The table lists 9 crystals of space group P4/mmm that contain platinum with their volumes per atom, calculated with optB86b-vdW in VASP 6.6.1. Only the mean atomic mass is taken from the formula. The other values are calculated.

\begin{tabular}{lrr}
\hline
crystal & volume per atom (Å³) & mean atomic mass (u) \\
\hline
MnFePt6 & 14.79 & 160.16 \\
AgPt & 16.13 & 151.48 \\
NiPt2Sn & 15.30 & 141.89 \\
FeNiPt2 & 13.48 & 126.17 \\
VPt & 14.04 & 123.01 \\
Al2CuPt3 & 14.16 & 117.12 \\
Fe2PdPt & 13.55 & 103.30 \\
NiCu2Pt & 12.40 & 95.22 \\
Mn2CoPt & 11.87 & 90.97 \\
\hline
\end{tabular}

The mean atomic mass and the volume per atom tend to rise together: a higher mean atomic mass usually means a larger volume per atom. For FeNiPt2 and Al2CuPt3, the mean atomic mass is 126.17 u and 117.12 u, and the volume per atom is 13.48 Å³ and 14.16 Å³. Here the crystal with the higher mean atomic mass has the smaller volume per atom, against the tendency. Of all entries, AgPt has the largest volume per atom (16.13 Å³) and Mn2CoPt has the smallest (11.87 Å³).